The following distance to the site's neighbours, density of states near the Fermi level and change in volume per atom of 12 point defects in crystals that contain magnesium come from calculations I ran in VASP with PBEsol.

<table>
<tr><th>crystal</th><th>crystal structure</th><th>defect</th><th>mean distance to neighbours (Å)</th><th>DOS within 0.4 eV of the Fermi level (states/eV per atom)</th><th>change in volume (%)</th></tr>
<tr><td>Mg2In</td><td>P-62m</td><td>8.33% Au</td><td>3.096</td><td>0.387</td><td>−2.59</td></tr>
<tr><td>Mg2CdSnSe4</td><td>P4/mmm</td><td>Ga-doped, cell of 32 atoms</td><td>2.770</td><td>0.125</td><td>−0.65</td></tr>
<tr><td>Mg2ZnAuSn2</td><td>R3m</td><td>Pb-doped, cell of 24 atoms</td><td>2.858</td><td>0.291</td><td>2.78</td></tr>
<tr><td>MgIn2</td><td>I4/mmm</td><td>Ag-doped, cell of 27 atoms</td><td>3.136</td><td>0.434</td><td>−1.23</td></tr>
<tr><td>Mg</td><td>hcp</td><td>2.78% Si</td><td>3.099</td><td>0.388</td><td>−1.61</td></tr>
<tr><td>Mg2TaPt3</td><td>P4/mmm</td><td>Zn-doped, cell of 24 atoms</td><td>2.774</td><td>0.415</td><td>−0.87</td></tr>
<tr><td>Mg2ScTa</td><td>Pmm2</td><td>25% Nb</td><td>3.053</td><td>0.939</td><td>0.07</td></tr>
<tr><td>LiMgSb</td><td>half-Heusler</td><td>Si-doped, cell of 24 atoms</td><td>2.679</td><td>0.278</td><td>−2.03</td></tr>
<tr><td>Sr4LiMg</td><td>I422</td><td>Zn-doped, cell of 24 atoms</td><td>3.516</td><td>1.127</td><td>−1.54</td></tr>
<tr><td>MgHfB4</td><td>Pmmm</td><td>Ag-doped, cell of 24 atoms</td><td>2.541</td><td>0.219</td><td>0.50</td></tr>
<tr><td>MgCuBi</td><td>half-Heusler</td><td>Sn-doped, cell of 24 atoms</td><td>2.668</td><td>0.179</td><td>−1.19</td></tr>
<tr><td>MgCu</td><td>CsCl type</td><td>Au-doped, cell of 32 atoms</td><td>2.673</td><td>0.288</td><td>−0.92</td></tr>
</table>

I see a general tendency for distance to the site's neighbours and density of states near the Fermi level to increase together. The tendency does not hold for Mg2In with 8.33% Au and Zn-doped Mg2TaPt3. Although Mg2In with 8.33% Au has the larger distance to the site's neighbours, 3.096 Å compared with 2.774 Å, its density of states near the Fermi level of 0.387 states/eV per atom is lower than the 0.415 states/eV per atom of Zn-doped Mg2TaPt3.

Ga-doped Mg2CdSnSe4 and Ag-doped MgHfB4 likewise go against the tendency. Although Ga-doped Mg2CdSnSe4 has the larger distance to the site's neighbours of the two, at 2.770 Å versus 2.541 Å for Ag-doped MgHfB4, its density of states near the Fermi level of 0.125 states/eV per atom is lower than that of Ag-doped MgHfB4, which is 0.219 states/eV per atom. Of all entries, Zn-doped Sr4LiMg shows the largest distance to the site's neighbours (3.516 Å) and Ag-doped MgHfB4 the smallest (2.541 Å).